# Mean nearest-neighbour distance, minimum direct gap and density of crystals that contain carbon

Below are the mean nearest-neighbour distance, minimum direct gap and density of 13 crystals that contain carbon. All values were calculated with LAK using VASP.

```
crystal      structure  mean nearest-neighbour distance (Å)  minimum direct gap (eV)  density (g/cm³)
HfC        zinc blende                                2.189                    0.842             9.79
SnC           wurtzite                                2.204                    1.392             6.56
SnC             P6_3mc                                2.209                    1.218             6.53
Si2PbC3           P3m1                                1.932                    1.280             6.31
GeC           wurtzite                                2.001                    3.454             5.67
SnC7             P-43m                                1.728                    1.830             5.08
MgAg2C2O6          R-3                                1.571                    2.294             4.80
GeSiC2           P-4m2                                1.927                    2.600             4.55
BC2N              Pmm2                                1.555                    2.512             3.40
SiC           wurtzite                                1.887                    4.933             3.20
CO2             P6_422                                1.391                    7.211             3.00
Na2MgC2O6          R-3                                1.549                    5.508             2.80
KCSN              Pbcm                                1.731                    4.559             1.98
```

The minimum direct gap ranges from 0.842 eV for HfC up to 7.211 eV for CO2. Where the density is higher, the minimum direct gap is usually smaller.

The trend does not hold for GeC compared with MgAg2C2O6. With 5.67 g/cm³ against 4.80 g/cm³, GeC has the higher density, but its minimum direct gap of 3.454 eV is larger than that of MgAg2C2O6, which is 2.294 eV. Likewise, CO2 has a higher density than KCSN (3.00 g/cm³ and 1.98 g/cm³), while its minimum direct gap is larger, with 7.211 eV for CO2 and 4.559 eV for KCSN. Averaged over the 3 crystals that contain oxygen, the minimum direct gap is 5.004 eV. The other crystals average 2.462 eV.